## Mean nearest-neighbour distance and surface energy of films that contain tungsten

The table below lists the mean nearest-neighbour distance and surface energy of 8 films that contain tungsten. All values were calculated with PBE in VASP.

```
crystal,crystal structure,film,mean nearest-neighbour distance (Å),surface energy (J/m²)
TiWO4(100),I-4m2,5.9 Å,1.871,1.2
NbW(010),Cmme,4.6 Å,2.679,2.7
ZrWN2(11-20),P-6m2,3.7 Å,2.046,1.3
AlWCN(11-20),P3m1,6.2 Å,1.924,1.7
AgW2(11-20),CdI2 type,6.9 Å,2.651,2.2
HfWN2(11-20),P-6m2,8.8 Å,2.129,2.3
BaWO4(001),I4_1/a,6.5 Å,1.958,0.3
TiNi4W(100),C2/m,3.9 Å,2.577,2.4
```

The mean nearest-neighbour distance spans a range from 1.871 Å for TiWO4(100) up to 2.679 Å for NbW(010). These are the smallest and largest values in the table. There is a tendency in the table: where the surface energy is higher, the mean nearest-neighbour distance is usually larger as well. It is a tendency, not a strict law, so some crystals may not follow it. One exception is given by TiWO4(100) and BaWO4(001), with values of surface energy of 1.2 J/m² and 0.3 J/m² and values of mean nearest-neighbour distance of 1.871 Å and 1.958 Å. Here the crystal with the higher surface energy, TiWO4(100), has the smaller mean nearest-neighbour distance.